# Gap between filled and empty levels and maximum shift of a host atom for point defects in crystals that contain selenium

The data cover 7 point defects in crystals that contain selenium. Their gap between filled and empty levels and maximum shift of a host atom were computed in Quantum ESPRESSO at the PBE+D3(BJ) level.

\begin{tabular}{lrrrr}
\hline
crystal & crystal structure & defect & gap between filled and empty levels (eV) & max. shift of a host atom (Å) \\
\hline
GaIn3Te2Se2 & P3m1 & In vacancy (site 3 of 3), cell of 31 atoms & 0.000 & 1.342 \\
SiSe2 & P2\_1/c & Si vacancy (site 2 of 2), cell of 23 atoms & 1.752 & 1.250 \\
Al4Se3S & P3m1 & Se interstitial, cell of 33 atoms & 1.062 & 0.865 \\
Se & P3\_221 & Cu interstitial, cell of 28 atoms & 0.000 & 0.789 \\
SnSeS & P3m1 & S vacancy (site 4 of 4), cell of 35 atoms & 0.315 & 0.627 \\
In4Se3S & P3m1 & Se vacancy (site 2 of 3), cell of 31 atoms & 0.410 & 0.276 \\
Al4TeSe2S & P3m1 & S vacancy, cell of 31 atoms & 0.336 & 0.210 \\
\hline
\end{tabular}

These data show no clear dependence of the gap between filled and empty levels on the maximum shift of a host atom.